Crystals of space group P3m1: volume per atom, c-axis Drude plasma energy, density and density of states near the Fermi level

These 11 crystals of space group P3m1 are listed with their volume per atom, c-axis Drude plasma energy, density and density of states near the Fermi level, which we calculated with PBEsol in the unnamed code.

| crystal | volume per atom (Å³) | c-axis Drude plasma energy (eV) | density (g/cm³) | DOS within 0.2 eV of the Fermi level (states/eV per atom) |
|---|---|---|---|---|
| GaAuPd2Sn | 18.05 | 4.34 | 11.005 | 0.4 |
| NbVC | 12.25 | 2.77 | 7.042 | 0.6 |
| Al2Cu3Ag | 13.60 | 7.77 | 7.173 | 0.3 |
| ZrNbSi | 18.84 | 3.51 | 6.235 | 0.6 |
| Hf2VCN2 | 10.68 | 3.78 | 11.613 | 0.4 |
| HfTa2CN2 | 10.97 | 7.85 | 14.643 | 0.4 |
| Ga3AsN2 | 14.65 | 1.93 | 5.895 | 0.1 |
| NbVB | 12.78 | 3.47 | 6.699 | 0.8 |
| NbAlCN | 12.41 | 2.69 | 4.880 | 0.6 |
| WMoB | 12.68 | 6.41 | 12.683 | 0.4 |
| AgAuPdSn2 | 20.10 | 4.50 | 10.716 | 0.3 |

Sort by c-axis Drude plasma energy and the density mostly climbs along, though a few crystals step out of line. Al2Cu3Ag breaks this: its c-axis Drude plasma energy is higher than that of Hf2VCN2, 7.77 eV against 3.78 eV, yet its density is lower, 7.173 g/cm³ against 11.613 g/cm³. The same thing happens with ZrNbSi and NbVC. ZrNbSi has the higher c-axis Drude plasma energy of the two, 3.51 eV compared with 2.77 eV, and still its density of 6.235 g/cm³ is lower than that of NbVC, which is 7.042 g/cm³.